## Data set: Poisson's ratio and minimum optical phonon frequency of crystals of three elements

This data set contains 16 crystals of three elements. For each, MACE 0.3.16 with MACE-MPA-0+D3(BJ) provides the calculated Poisson's ratio and minimum optical phonon frequency.

```
crystal,Poisson's ratio,min. optical phonon at Γ (cm⁻¹)
YAlN2 (P-4m2),0.409,214.09
Ta2Te2S9 (Fdd2),0.340,20.03
Ba3Lu2O6 (I4/mmm),0.337,50.06
SnPbI6 (R3),0.327,28.71
CoIrSi2 (P2_1),0.326,109.17
TaNb3N4 (Pmm2),0.310,98.00
VGaO4 (Cmmm),0.305,-229.05
MnReS4 (P-1),0.294,88.79
Al2CS (P3m1),0.286,151.70
ScGa5N6 (R3),0.278,133.10
Mg4Zn3O7 (R-3m),0.276,69.85
Ba2Ta2O7 (Fd-3m),0.274,-92.11
ZrSn3S8 (C2/m),0.265,31.09
ScAlSe3 (P3m1),0.263,55.66
AlGa2N3 (Imm2),0.250,160.05
Zr2Se3S (Cm),0.219,47.91
```

Zr2Se3S shows the lowest Poisson's ratio (0.219), while YAlN2 shows the highest (0.409). The minimum optical phonon frequency and the Poisson's ratio show no clear relation in this table.

In the table of phonon frequencies, the minus sign denotes an imaginary frequency. A structure with an imaginary frequency is not stable as it stands.